### Computed Fermi velocities of crystals of space group R3m

The following table gives the Fermi velocities for 7 crystals of space group R3m. These values come from PBE calculations carried out in GPAW. Structural relaxation had been carried out with PBE+D3(BJ) before the present calculations. The column of mean atomic mass is determined by the formula, not by the calculations.

| crystal | mean Fermi velocity (×10⁵ m/s) | mean atomic mass (u) |
|---|---|---|
| MgMnPCl | 2.1 | 36.4 |
| CaNiPI | 2.4 | 64.2 |
| NbS2 | 2.5 | 52.3 |
| NbTeS | 2.2 | 84.2 |
| NbSeS | 2.3 | 68.0 |
| TaS2 | 2.8 | 81.7 |
| MgCuPCl | 6.2 | 38.6 |

In this table, the Fermi velocity and the mean atomic mass vary largely independently of each other.